### Crystals of three elements, minimum direct gaps

Calculated minimum direct gaps of 19 crystals of three elements are given below. Method: PBEsol. Program: CP2K. The crystal structures were relaxed beforehand with r2SCAN. Unlike the other values, the mean atomic mass is not computed. It is derived from the formula.

| crystal | structure | minimum direct gap (eV) | mean atomic mass (u) |
|---|---|---|---|
| Li5AlO4 | Pmmn | 5.00 | 13 |
| BaWO4 | I4_1/a | 4.72 | 64 |
| BiPO4 | Cmcm | 4.07 | 51 |
| LuYO3 | P3m1 | 3.99 | 62 |
| Ca2SF2 | P-3m1 | 3.49 | 30 |
| KTcO4 | I4_1/a | 3.49 | 33 |
| InPO4 | P3_121 | 3.13 | 35 |
| Y12SiO20 | I23 | 2.89 | 43 |
| Al5GaN6 | Amm2 | 2.84 | 24 |
| Hf2N2O | P-3m1 | 2.04 | 80 |
| SrZnO2 | Cmcm | 1.98 | 46 |
| Si2GeN4 | Imma | 1.84 | 26 |
| TiMnO3 | R-3 | 1.56 | 30 |
| Y4S3O3 | P2/m | 0.78 | 50 |
| TaIrO4 | P2_1/c | 0.78 | 73 |
| TiCdN2 | P3m1 | 0.64 | 47 |
| TiWO5 | I4mm | 0.64 | 45 |
| Ge3Sn3N8 | R-3m | 0.59 | 49 |
| Al2In3N5 | R3m | 0.27 | 47 |

Minimum direct gap and mean atomic mass show no clear relation in this table. The 3 crystals that contain titanium have a mean minimum direct gap of 0.95 eV, the others one of 2.62 eV.